## Computed density, mean nearest-neighbour distance and lattice thermal conductivity at 300 K for crystals that contain mercury

Using PET-OMat-S+D3(BJ) in UPET 0.3.1, we calculated the density, mean nearest-neighbour distance and lattice thermal conductivity at 300 K of 11 crystals that contain mercury, and the results are listed below. Mean atomic mass needs no calculation of the crystal. It is fixed by the formula.

| crystal | structure | density (g/cm³) | mean nearest-neighbour distance (Å) | lattice thermal conductivity at 300 K (W/(m K)) | mean atomic mass (u) |
|---|---|---|---|---|---|
| AlAgHg2Te4 | I-42m | 6.7 | 2.6973 | 0.6 | 130.8 |
| TlAgHg2Te4 | I-42m | 7.3 | 2.7963 | 0.8 | 153.0 |
| Zn2HgTe2Se | I-4m2 | 6.5 | 2.6002 | 1.3 | 110.9 |
| HgO | P3_221 | 10.7 | 2.0748 | 1.4 | 108.3 |
| HgS | zinc blende | 7.4 | 2.5636 | 1.4 | 116.3 |
| Rb2HgO2 | I4/mmm | 5.4 | 2.3041 | 1.6 | 80.7 |
| Cu2HgGeTe4 | I-42m | 6.7 | 2.5966 | 2.0 | 113.8 |
| Zn2HgSe2S | Imm2 | 6.1 | 2.4394 | 2.2 | 86.9 |
| Mg3HgSe4 | P-43m | 4.6 | 2.5756 | 2.3 | 73.7 |
| Zn2HgS3 | R3m | 5.5 | 2.3615 | 2.3 | 71.3 |
| Zn3HgSeS3 | R3m | 5.5 | 2.3836 | 3.4 | 71.5 |

In most cases, the crystals with a higher mean atomic mass show a lower lattice thermal conductivity at 300 K. Exceptions exist. For Cu2HgGeTe4, the mean atomic mass is 113.8 u and the lattice thermal conductivity at 300 K 2.0 W/(m K), for HgO they are 108.3 u and 1.4 W/(m K), so the mean atomic mass of Cu2HgGeTe4 is higher while its lattice thermal conductivity at 300 K is higher. On average, the lattice thermal conductivity at 300 K is 1.2 W/(m K) for the 4 crystals that contain tellurium, and 2.1 W/(m K) for the others. At the top end of the lattice thermal conductivity at 300 K range sits Zn3HgSeS3 with 3.4 W/(m K), and at the bottom end sits AlAgHg2Te4 with 0.6 W/(m K).

Calculations of this kind say nothing about whether all these crystals can be made. Some of them exist only as predictions.